Calculated mean nearest-neighbour distance, maximum atomic spin moment and density of states near the Fermi level for films with (010) faces

Here we compare mean nearest-neighbour distance, maximum atomic spin moment and density of states near the Fermi level for 6 films with (010) faces. The values come from calculations with PBEsol, run in VASP.

| crystal | crystal structure | film | mean nearest-neighbour distance (Å) | max. spin moment of an atom (μB) | DOS within 0.2 eV of the Fermi level (states/eV per atom) |
|---|---|---|---|---|---|
| FeCo(010) | Cmmm | 11.9 Å | 2.3897 | 2.78 | 1.0 |
| MnFe2Co3(010) | – | 12 Å, Mn at the surface | 2.3850 | 3.21 | 1.0 |
| AlCo2Ir(010) | Immm | 4.1 Å | 2.4105 | 1.49 | 1.1 |
| FeCoNi(010) | Imm2 | 8.8 Å | 2.4331 | 2.83 | 1.2 |
| CoNiCu(010) | Imm2 | 5.3 Å | 2.4338 | 1.84 | 1.3 |
| CoNiRu(010) | Pmm2 | 5.3 Å | 2.4447 | 1.53 | 1.6 |

In most cases, the mean nearest-neighbour distance is larger when the density of states near the Fermi level is higher. This is a tendency, not a law. Split the table in two. The 3 crystals that contain nickel average 1.4 states/eV per atom in density of states near the Fermi level, the others 1.0 states/eV per atom.